**Calculated volume per atom and elastic constant C13 of crystals that contain indium**

In this table, 13 crystals that contain indium appear with their volume per atom and elastic constant C13. None of the numbers were measured. All were calculated with PBEsol in VASP.

| crystal | structure | volume per atom (Å³) | C13 (GPa) |
|---|---|---|---|
| InCuPd2 | I4/mmm | 14.951 | 147.6 |
| InCdAsTe | R3m | 31.090 | 30.3 |
| TiIn | P4/mmm | 18.422 | 81.4 |
| Ga2In2SbAs3 | R3m | 26.931 | 30.9 |
| GaIn2P3 | P-3m1 | 19.023 | 71.8 |
| AlIn3Sb2P2 | R3m | 28.469 | 32.0 |
| In3NiPd | P3m1 | 18.519 | 66.7 |
| In2O3 | R-3c | 12.789 | 113.6 |
| SrMg2InSn | I4mm | 27.268 | 23.6 |
| GaIn2P3 | I-4m2 | 23.541 | 55.2 |
| Sc4InN5 | I4/mmm | 11.493 | 116.5 |
| Zn2Al3InO8 | R-3m | 10.277 | 105.8 |
| AlIn2N3 | I-4m2 | 13.633 | 130.3 |

As a tendency, volume per atom drops as elastic constant C13 grows. Entries with a higher elastic constant C13 generally show a smaller volume per atom. Against this tendency, InCuPd2 has a higher elastic constant C13 than Zn2Al3InO8 (147.6 GPa against 105.8 GPa) but a larger volume per atom (14.951 Å³ against 10.277 Å³). At the top end of the volume per atom range stands InCdAsTe with 31.090 Å³. The bottom end is Zn2Al3InO8 with 10.277 Å³.